The table below lists the density of states near the Fermi level, longitudinal speed of sound and shear modulus of 16 elemental crystals, all calculated with PBE in GPAW.

| crystal | structure | DOS within 0.2 eV of the Fermi level (states/eV per atom) | longitudinal speed of sound (km/s) | shear modulus (GPa) |
|---|---|---|---|---|
| Ag | hcp | 0.3 | 3.6 | 27.84 |
| Ni | I4/mmm | 1.4 | 5.9 | 80.19 |
| Au | hcp | 0.3 | 3.1 | 24.03 |
| Cu | hcp | 0.3 | 4.8 | 48.06 |
| Ti | P6/mmm | 1.0 | 6.5 | 62.69 |
| Ba | bcc | 1.3 | 2.1 | 5.77 |
| Si | P6_3/mmc | 0.4 | 8.7 | 61.23 |
| Ge | R-3 | 0.1 | 4.4 | 38.81 |
| Pd | hcp | 2.4 | 4.3 | 34.65 |
| Ag | P6_3/mmc | 0.3 | 3.6 | 27.67 |
| Te | Pmma | 0.6 | 2.6 | 8.83 |
| Ca | P6_3/mmc | 1.3 | 4.3 | 8.26 |
| Co | fcc | 1.2 | 6.3 | 103.53 |
| Sb | Pm-3m | 0.5 | 3.6 | 23.00 |
| Hf | P6/mmm | 0.8 | 3.8 | 61.63 |
| Te | Pm-3m | 0.6 | 3.2 | 11.88 |

The shear modulus ranges from 5.77 GPa for Ba up to 103.53 GPa for Co. As a rule, a higher shear modulus goes along with a higher longitudinal speed of sound in this table, though it doesn't hold for every pair. Au doesn't fit that tendency. Its shear modulus is higher than that of Ca (24.03 GPa against 8.26 GPa), yet its longitudinal speed of sound is lower (3.1 km/s against 4.3 km/s). Likewise for Ni and Si, the shear modulus is higher for Ni (80.19 GPa, compared with 61.23 GPa for Si), and still the longitudinal speed of sound of Ni is lower (5.9 km/s, compared with 8.7 km/s).